Calculated longitudinal speed of sound, volume per atom and transverse speed of sound for crystals that contain copper

Here is a table of 9 crystals that contain copper with their longitudinal speed of sound, volume per atom and transverse speed of sound, all calculated with PBEsol in SIESTA.

```
crystal     structure  longitudinal speed of sound (km/s)  volume per atom (Å³)  transverse speed of sound (km/s)
GaCuSe2         I-42d                                4.31                 22.29                               2.2
CuTe      zinc blende                                3.40                 25.15                               0.8
Al2Cu    antifluorite                                6.64                 15.93                               3.8
CaCuSi          P-62m                                5.81                 17.81                               3.3
AlCuAg           Imm2                                4.94                 14.21                               2.3
Cu2AgRh          P2/m                                4.99                 13.41                               2.4
ZnCuS4         P2_1/c                                5.87                 16.20                               3.2
InCuSeS          Pmm2                                4.33                 22.68                               2.0
Al3Cu            Cmmm                                6.57                 14.72                               3.5
```

The transverse speed of sound and the longitudinal speed of sound broadly move together here. A higher transverse speed of sound usually means a higher longitudinal speed of sound, though not in every case. GaCuSe2 and InCuSeS are a case where the trend breaks. Although GaCuSe2 has the higher transverse speed of sound, at 2.2 km/s versus 2.0 km/s, its longitudinal speed of sound is lower, at 4.31 km/s versus 4.33 km/s.